For 9 crystals of four elements, the net spin moments per atom were calculated at the r2SCAN level using VASP 6.6.1. The results are collected in the following table. The crystal structures were relaxed beforehand with PBE+U. The mean atomic mass follows from the formula alone and is not computed.

```
crystal      structure  mean atomic mass (u)  net moment per atom (μB)
Ba2FeHg2F10       C2/m                  61.4                     0.278
K2Ta6VO18         C2/m                  55.7                     0.037
RbMnTlF6          Imma                  51.0                     0.000
LuCoGe2O7         Cmme                  44.7                     0.000
Al2Ni2Sb2O9       Pbam                  37.3                     0.222
AlFeAgF6        P4_2nm                  33.9                     0.445
SrFe2C2O7           C2                  27.9                     0.000
V2MnBe2O6         Pnnm                  24.6                     0.818
Na3LiV2O6         C2/c                  22.8                     0.167
```

No clear trend connects the net spin moment per atom with the mean atomic mass for these crystals.